Here are 8 crystals that contain selenium. Their minimum optical phonon frequency and density of states near the Fermi level were calculated with rev-vdW-DF2 in CP2K.

| crystal | min. optical phonon at Γ (cm⁻¹) | DOS within 0.2 eV of the Fermi level (states/eV per atom) |
|---|---|---|
| TaSnSe2S2 (Pm) | 47.7 | 0.37 |
| TaPbSe2 (P-6m2) | 21.6 | 0.42 |
| TaSnSe4 (P2/m) | −87.8 | 0.45 |
| TaSnSe4 (P-6m2) | 12.8 | 0.58 |
| Hg5Te4Se (I4/mmm) | 20.6 | 0.59 |
| NbSe2 (R-3m) | 142.5 | 0.63 |
| TaSeS (P-6m2) | 11.2 | 0.79 |
| TaSe2 (P6_3/mmc) | 17.3 | 0.81 |

TaSe2 has the highest density of states near the Fermi level (0.81 states/eV per atom), TaSnSe2S2 the lowest (0.37 states/eV per atom). Sorting by the minimum optical phonon frequency does not sort the density of states near the Fermi level in any clear way. Mean density of states near the Fermi level: 0.47 states/eV per atom for the 3 crystals that contain tin, 0.65 states/eV per atom for the others. The table reports imaginary frequencies as negative numbers. Seeing one means the structure is not stable in this form.